# Crystals of two elements: formation energy and mean nearest-neighbour distance

VASP calculations with r2SCAN supplied the formation energy and mean nearest-neighbour distance of the 8 crystals of two elements tabulated below. Only the formula is needed for the mean atomic mass, which is therefore not a result of the calculations.

| crystal | structure | mean atomic mass (u) | formation energy (eV/atom) | mean nearest-neighbour distance (Å) |
|---|---|---|---|---|
| WSb2 | I4/mcm | 142.5 | 0.3763 | 2.88 |
| Cu5Mo | P6_322 | 68.9 | 0.3146 | 2.56 |
| CuSn | R-3m | 91.1 | 0.2133 | 2.75 |
| TaNb | R-3m | 136.9 | 0.1018 | 2.83 |
| NaB | P6_3/mmc | 16.9 | 0.0355 | 2.14 |
| FeSe4 | C2/m | 74.3 | −0.0577 | 2.35 |
| Al2Co | P4/mmm | 37.6 | −0.3865 | 2.43 |
| In2Se3 | R-3c | 93.3 | −0.6440 | 2.70 |

Between NaB, at 2.14 Å, and WSb2, at 2.88 Å, lie all other mean nearest-neighbour distances of the table. In most cases, a crystal whose mean nearest-neighbour distance is larger also has a higher mean atomic mass. Cu5Mo runs against this tendency: its mean nearest-neighbour distance of 2.56 Å is larger than that of FeSe4 (2.35 Å), yet its mean atomic mass, 68.9 u, is lower than the 74.3 u of FeSe4.